Crystals that contain carbon: calculated formation energy, mean nearest-neighbour distance and density of states near the Fermi level

The table below collects the formation energy, mean nearest-neighbour distance and density of states near the Fermi level of 7 crystals that contain carbon, all of which were calculated at the PBEsol+D3(BJ) level with GPAW.

```
crystal	formation energy (eV/atom)	mean nearest-neighbour distance (Å)	DOS within 0.2 eV of the Fermi level (states/eV per atom)
SiC (NiAs type)	0.364	2.02	0.11
SiC (rock salt)	0.306	2.01	0.13
GeC (NiAs type)	1.198	2.17	0.25
Ga4C (P-43m)	0.500	2.04	0.32
GeC (WC type)	1.441	2.21	0.37
GeC (rock salt)	1.056	2.15	0.41
Ga4C (Pm-3m)	0.636	2.31	0.44
```

Taken together, the entries show the mean nearest-neighbour distance growing with the density of states near the Fermi level in most cases, so that a higher density of states near the Fermi level mostly goes with a larger mean nearest-neighbour distance. One departure from the trend concerns SiC (rock salt) and SiC (NiAs type). Although the density of states near the Fermi level of SiC (rock salt) is higher, at 0.13 states/eV per atom compared with 0.11 states/eV per atom, its mean nearest-neighbour distance is smaller, 2.01 Å against 2.02 Å.